Crystals that contain fluorine: band gaps

We calculated the band gaps of 7 crystals that contain fluorine. The method was r2SCAN, and the program was VASP. Structural relaxation was done separately, using PBE. The mean atomic mass is given for reference. It is obtained from the formula, not from the calculations.

```
crystal	structure	mean atomic mass (u)	band gap (eV)
Cd3Br4F2	I4/mmm	77.20	2.4
CaPtF6	R-3	43.64	3.0
PbF2	Pnma	81.73	4.9
MgZnF4	P-42_1m	27.61	5.4
CaMgF4	Cmcm	23.40	6.5
Na5LiF6	P-3m1	19.66	7.0
CaMgF4	Cmc2_1	23.40	7.3
```

Of all crystals listed, CaMgF4 (Cmc2_1) has the largest band gap (7.3 eV). Cd3Br4F2 has the smallest band gap (2.4 eV). Band gap and mean atomic mass tend to move in opposite directions. Where the band gap is larger, the mean atomic mass is usually lower.

The trend does not hold for PbF2 and Cd3Br4F2. PbF2 has a larger band gap than Cd3Br4F2 (4.9 eV and 2.4 eV). Its mean atomic mass of 81.73 u is still higher than the 77.20 u of Cd3Br4F2. 3 crystals in the table contain magnesium. Their mean band gap is 6.4 eV. The remaining crystals average 4.3 eV.